# Crystals of space group P3m1 compared by elastic constant C12 and minimum optical phonon frequency

Using SevenNet at the SevenNet-0+D3(BJ) level, we have calculated the elastic constant C12 and minimum optical phonon frequency of 14 crystals of space group P3m1, and the table below sets them side by side.

| crystal | C12 (GPa) | min. optical phonon at Γ (cm⁻¹) |
|---|---|---|
| Ga6In2Se5S3 | 29.79 | 11.47 |
| MgZnCd2O4 | 86.47 | 40.93 |
| MgZnCd2S4 | 49.55 | 36.40 |
| LaLuO3 | 160.32 | 92.32 |
| Hg4TeSe3 | 44.24 | 10.06 |
| Sn3Se5S | 38.80 | 17.38 |
| Zn4TeSe3 | 52.70 | 33.96 |
| ZnCdHgTe3 | 35.46 | 20.39 |
| Bi4Sb2Te5Se | 29.59 | 16.41 |
| Bi2TeSe | 31.53 | 17.78 |
| Mg2Cd2TeSe3 | 40.25 | 26.11 |
| Bi5AsTe3Se3 | 35.30 | 15.56 |
| MgZnCd2Se4 | 44.19 | 26.10 |
| Ga7InS8 | 37.51 | 14.14 |

Of the crystals in the table, LaLuO3 has the highest elastic constant C12, 160.32 GPa, and Bi4Sb2Te5Se the lowest, 29.59 GPa. The table suggests that the elastic constant C12 generally follows the minimum optical phonon frequency: crystals whose minimum optical phonon frequency is higher mostly have an elastic constant C12 that is higher too. Bi2TeSe is one case that doesn't fit. Its minimum optical phonon frequency of 17.78 cm⁻¹ is higher than the 10.06 cm⁻¹ of Hg4TeSe3. Its elastic constant C12 of 31.53 GPa is lower than the 44.24 GPa of Hg4TeSe3. Consider MgZnCd2O4 86.47 GPa, MgZnCd2S4 49.55 GPa, MgZnCd2Se4 44.19 GPa. Here one element moves down its group of the periodic table, and the elastic constant C12 drops steadily from one member to the next. If we separate out the 9 crystals that contain selenium, their mean elastic constant C12 comes to 38.49 GPa, compared with 73.86 GPa for the others.